### Table of minimum direct gaps: crystals that contain selenium

Below are minimum direct gaps for 12 crystals that contain selenium. The values come from G0W0@PBE calculations run in VASP. The crystal structures were relaxed beforehand with r2SCAN+D3(BJ). Mean atomic masses come from the formulas, not from the calculations.

| crystal | mean atomic mass (u) | minimum direct gap (eV) |
|---|---|---|
| H2SeO3 (P1) | 21.5 | 7.03 |
| Al2SeS (P-3m1) | 41.2 | 3.34 |
| Ga2SeS (P-3m1) | 62.6 | 2.37 |
| Al2TeSe (P3m1) | 65.1 | 2.33 |
| Al2TeSe (P6_3mc) | 65.1 | 2.27 |
| WMoSeS3 (Cm) | 75.8 | 2.13 |
| ZrSnSe3S (P3m1) | 79.8 | 1.65 |
| WMoSe3S (Pm) | 91.5 | 1.58 |
| Mo2TeSe2S (Pm) | 84.9 | 1.39 |
| HfPtSe4 (P2/m) | 114.9 | 1.22 |
| Mo2TeSe2S (P3m1) | 84.9 | 1.09 |
| InSbSe3 (R3m) | 94.7 | 0.83 |

Mean atomic mass and minimum direct gap tend to move in opposite directions. A higher mean atomic mass usually comes with a smaller minimum direct gap. WMoSe3S and Mo2TeSe2S (P3m1) go against this. WMoSe3S has the higher mean atomic mass (91.5 u against 84.9 u), yet its minimum direct gap is larger: 1.58 eV against 1.09 eV.